## Calculated band gaps for crystals of space group I-4m2

Here we compare band gaps for 7 crystals of space group I-4m2. The values come from calculations with HSEsol, run in VASP 6.6.1. Before these calculations, the crystal structures had been relaxed with another method, r2SCAN. Mean atomic mass needs no calculation. The formula alone gives it.

| crystal | band gap (eV) | mean atomic mass (u) |
|---|---|---|
| In2BSb2As | 0.00 | 93.15 |
| Ga2InSb2As | 0.39 | 95.45 |
| HfTiS4 | 0.44 | 59.10 |
| Lu2VAsS8 | 1.70 | 61.02 |
| LaNbSi2O8 | 3.76 | 34.66 |
| YNbSi2O8 | 4.20 | 30.50 |
| ScNbSi2O8 | 4.46 | 26.84 |

In most cases, the band gap is smaller when the mean atomic mass is higher. This is a tendency, not a law. One exception is Ga2InSb2As compared with In2BSb2As. The mean atomic mass of Ga2InSb2As is higher (95.45 u against 93.15 u). Its band gap, 0.39 eV, is still larger than the 0.00 eV of In2BSb2As. Here is a group series: ScNbSi2O8 4.46 eV, YNbSi2O8 4.20 eV, LaNbSi2O8 3.76 eV. The band gap decreases from each crystal to the next.